# The formation energy and volume per atom of crystals of space group I-4m2 compared

Here we look at 8 crystals of space group I-4m2. Their formation energy and volume per atom, given in the table, come from calculations with SevenNet-l3i5 carried out in SevenNet.

| crystal | formation energy (eV/atom) | volume per atom (Å³) |
|---|---|---|
| ZrTiSi2O8 | −2.92 | 10.671 |
| ZrHf2TiN4 | −1.75 | 11.416 |
| TaAl2Ni | −0.37 | 14.759 |
| Hf2TiSiO8 | −3.19 | 11.636 |
| BaReBi2 | −0.05 | 31.552 |
| BeCd2Se2S | −0.65 | 24.203 |
| NiPtGe | −0.29 | 15.500 |
| AlCuAu2 | −0.23 | 15.803 |

- If we order the crystals by formation energy, the volume per atom mostly increases along the list, so a higher formation energy tends to come with a larger volume per atom.
- NiPtGe and BeCd2Se2S go against this tendency. NiPtGe has the higher formation energy (−0.29 eV/atom against −0.65 eV/atom), yet its volume per atom is smaller: 15.500 Å³ against 24.203 Å³.
- If we split the table, the 3 crystals that contain titanium come to a mean volume per atom of 11.241 Å³, and the remaining ones to 20.363 Å³.